We report here the minimum optical phonon frequency, Poisson's ratio, Young's modulus and formation energy of 7 crystals of space group P2_1/m. Each value comes from a PBE+D3(BJ) calculation run in VASP 6.6.1.

```
crystal    min. optical phonon at Γ (cm⁻¹)  Poisson's ratio  Young's modulus (GPa)  formation energy (eV/atom)
In2SeS                                  33           0.2678                   46.2                       -0.53
HfSeS                                   59           0.2073                   64.5                       -1.51
Al2SeS                                  64           0.2363                   34.8                       -0.73
HfTiN2Cl2                               72           0.2007                   80.7                       -1.78
HfS3                                    73           0.2423                   69.9                       -1.36
ZrS3                                    79           0.2512                   64.7                       -1.39
GeSeS                                   89           0.2530                   58.0                       -0.24
```

Among these crystals, GeSeS has the highest formation energy (-0.24 eV/atom), while HfTiN2Cl2 has the lowest (-1.78 eV/atom). The formation energy and the Poisson's ratio tend to rise together: a higher formation energy usually comes with a higher Poisson's ratio. Not every pair follows the rule. For Al2SeS the formation energy is -0.73 eV/atom and for ZrS3 it is -1.39 eV/atom, yet the Poisson's ratio of Al2SeS (0.2363) is lower than that of ZrS3 (0.2512). The mean formation energy is -0.72 eV/atom for the crystals outside the group of 3 that contain hafnium, and -1.55 eV/atom within that group.